Here are the substitution energy and distance to the site's neighbours for 10 zirconium-doped crystals. All values were calculated with MACE-MPA-0, using MACE.

| crystal | crystal structure | defect | substitution energy (eV) | mean distance to neighbours (Å) |
|---|---|---|---|---|
| ScN | rock salt | Zr-doped, cell of 32 atoms | −0.2 | 2.2517 |
| Nb3Ga | Pm-3n | Zr-doped, cell of 32 atoms | −0.1 | 3.0627 |
| Cu2ZnSnSe4 | I-42m | Zr-doped, cell of 40 atoms | −1.8 | 2.5823 |
| TaSi2 | P6_422 | Zr-doped, cell of 27 atoms | 0.1 | 2.7326 |
| TiSe2 | – | Zr-doped, sheet, cell of 36 atoms | −0.5 | 2.6888 |
| Ti | hcp | Zr-doped, cell of 36 atoms | 0.2 | 2.9545 |
| LaBi2 | Cmce | Zr-doped, cell of 24 atoms | 2.0 | 3.3296 |
| TiAl | WC type | Zr-doped, cell of 36 atoms | 0.1 | 2.9179 |
| FeCl3 | – | Zr-doped, sheet, cell of 32 atoms | −5.5 | 2.4992 |
| ScNi2 | cubic Laves | Zr-doped, cell of 24 atoms | 0.2 | 2.8870 |

On the whole, the distance to the site's neighbours tends to be larger where the substitution energy is higher. Zr-doped ScNi2 and Zr-doped Nb3Ga go against this. The substitution energy of Zr-doped ScNi2 is higher (0.2 eV against −0.1 eV), but its distance to the site's neighbours is smaller than that of Zr-doped Nb3Ga (2.8870 Å against 3.0627 Å). Of all the crystals here, Zr-doped LaBi2 has the largest distance to the site's neighbours (3.3296 Å), while Zr-doped ScN has the smallest (2.2517 Å). For these energies, the defects are taken as neutral, and any atoms added or removed are exchanged with the pure elements.